A comparison of work function and density of states near the Fermi level among films that contain nitrogen

The table below lists the work function and density of states near the Fermi level of 13 films that contain nitrogen, all calculated with LDA in CP2K. All structures entering these calculations had previously been relaxed with r2SCAN.

| crystal | crystal structure | film | work function (eV) | DOS within 0.2 eV of the Fermi level (states/eV per atom) |
|---|---|---|---|---|
| ZrTi2CN2(110) | I4mm | 4.4 Å | 3.2 | 0.48 |
| ScTi2N3(010) | Immm | 6.4 Å | 3.1 | 0.38 |
| V8N(100) | P4_2/mnm | 17.2 Å | 5.0 | 1.08 |
| Cr2N(10-10) | P-31m | 4.1 Å | 4.1 | 1.29 |
| Ti3MoN2(100) | Imm2 | 4.1 Å | 3.7 | 0.82 |
| ZrTi2N3(100) | C2/m | 6.5 Å | 2.9 | 0.42 |
| Ca2N(11-20) | R-3m | 3.6 Å | 1.8 | 0.30 |
| Ti4VN5(001) | Immm | 22.2 Å | 3.5 | 0.51 |
| Ti2VMoN2(100) | Imm2 | 4.0 Å | 3.8 | 0.91 |
| MgSc2N(10-10) | P6_3/mmc | 13.9 Å | 3.2 | 0.95 |
| ZrTiN2(11-20) | P-6m2 | 9.1 Å | 3.7 | 0.49 |
| MoN(11-20) | WC type | 7.1 Å | 4.8 | 0.68 |
| ScCu2IN2(11-20) | P-6m2 | 6.5 Å | 4.8 | 0.68 |

At 1.29 states/eV per atom, the density of states near the Fermi level of Cr2N(10-10) is highest among these crystals, and at 0.30 states/eV per atom, that of Ca2N(11-20) is lowest. The work function and the density of states near the Fermi level broadly rise together. Where the work function is larger, the density of states near the Fermi level is usually higher too. The trend does not hold for every pair. For MoN(11-20) the work function is 4.8 eV, larger than the 3.2 eV of MgSc2N(10-10), but the density of states near the Fermi level of MoN(11-20) is 0.68 states/eV per atom, which is lower than the 0.95 states/eV per atom found for MgSc2N(10-10).